A table of work function and density of states near the Fermi level for films with (010) faces

The table lists the work function and density of states near the Fermi level of 10 films with (010) faces. All values were calculated with WC in SIESTA 5.4.2. We used structures relaxed with PBE.

```
crystal           crystal structure    film  work function (eV)  DOS within 0.2 eV of the Fermi level (states/eV per atom)
GaAlSb2(010)                     Cm  11.0 Å                 4.3                                                        0.3
Zr2HfCN2(010)                  Immm   4.6 Å                 2.2                                                        0.4
VWO4(010)                      Cmmm  10.3 Å                 5.0                                                        0.5
Ta2Nb3N5(010)                  Amm2   7.4 Å                 4.2                                                        0.6
TiNbO4(010)                    Cmmm   3.4 Å                 5.2                                                        0.6
Ti3CoPd2Ge3(010)               Amm2  17.2 Å                 3.7                                                        0.8
NbWMo2(010)                    Cmm2   9.1 Å                 4.3                                                        0.8
Fe3Pd(010)                     Cmmm   6.3 Å                 4.7                                                        0.9
Ni3Te2(010)                  P2_1/m  11.5 Å                 4.5                                                        1.0
LaSi(010)                      Pnma   6.0 Å                 2.7                                                        1.1
```

TiNbO4(010) has the largest work function, 5.2 eV. Zr2HfCN2(010) has the smallest work function, 2.2 eV. In this table, density of states near the Fermi level and work function show no clear relation.